We tabulate the electron affinity, band gap and ionisation energy for 7 films with (001) faces. Every entry was calculated. The method is r2SCAN+rVV10, and the program is VASP 6.6.1. A separate relaxation with PBE gave the crystal structures.

| crystal | crystal structure | film | electron affinity (eV) | band gap (eV) | ionisation energy (eV) |
|---|---|---|---|---|---|
| Sr2ZrHfO6(001) | P2_1/c | 8.8 Å | 2.006 | 4.03 | 6.03 |
| MgS(001) | rock salt | 7.8 Å | 2.493 | 3.37 | 5.86 |
| MgTi2O5(001) | Cmcm | 5.1 Å | 3.156 | 3.17 | 6.33 |
| ZrTiO4(001) | P2_1 | 10.3 Å | 1.469 | 3.00 | 4.47 |
| KSbS2(001) | C2/c | 11.9 Å | 3.318 | 1.65 | 4.96 |
| PbTe(001) | rock salt | 9.8 Å | 3.678 | 1.10 | 4.78 |
| SnO2(001) | rutile | 4.9 Å | 5.752 | 0.79 | 6.55 |

The largest band gap belongs to Sr2ZrHfO6(001), with 4.03 eV. The smallest belongs to SnO2(001), with 0.79 eV. The band gap mostly falls as the electron affinity grows. A few crystals may break this pattern. An exception: MgS(001) has an electron affinity of 2.493 eV, above the 1.469 eV of ZrTiO4(001). Its band gap, 3.37 eV, is larger than the 3.00 eV of ZrTiO4(001).